# How crystals that contain beryllium compare in minimum direct gaps

Using HSE06@PBE as implemented in GPAW, we computed the minimum direct gaps of 12 crystals that contain beryllium, and the table shows them side by side. These calculations start from structures that had already been relaxed with PBEsol. The mean atomic mass column is read off the formula, not computed in the runs.

| crystal | mean atomic mass (u) | minimum direct gap (eV) |
|---|---|---|
| LiBeAgS2 (I-4m2) | 38 | 3.36 |
| ZnBeTeSe (R3m) | 70 | 2.33 |
| K4BeAs2 (R-3m) | 45 | 1.62 |
| MgBe2H6 (C222) | 5 | 6.63 |
| Na2Be3S4 (P-6m2) | 22 | 3.46 |
| BeCdTeSe (Pmm2) | 82 | 1.80 |
| Be4SeS3 (P-43m) | 26 | 3.53 |
| BeCd2S3 (P3m1) | 55 | 2.56 |
| BeCdNCl (P3m1) | 43 | 1.51 |
| Ca2BeN2 (I4/mmm) | 23 | 2.24 |
| Be3CdO4 (Pm) | 25 | 3.39 |
| Zn2BeHgTe4 (C2) | 106 | 1.82 |

Where the mean atomic mass is higher, the minimum direct gap is usually smaller. One pair that goes against it is LiBeAgS2 and Ca2BeN2. Although LiBeAgS2 has the higher mean atomic mass, 38 u compared with 23 u, its minimum direct gap of 3.36 eV is larger than the 2.24 eV of Ca2BeN2.

ZnBeTeSe and BeCdNCl break the pattern as well. At 70 u, ZnBeTeSe has the higher mean atomic mass of the two, compared with 43 u for BeCdNCl, and its minimum direct gap is nevertheless larger, at 2.33 eV against 1.51 eV. The largest minimum direct gap in the table belongs to MgBe2H6, at 6.63 eV, and the smallest minimum direct gap to BeCdNCl, at 1.51 eV.

A calculation can describe a crystal without showing that it can be made. Some of the crystals here exist only on paper.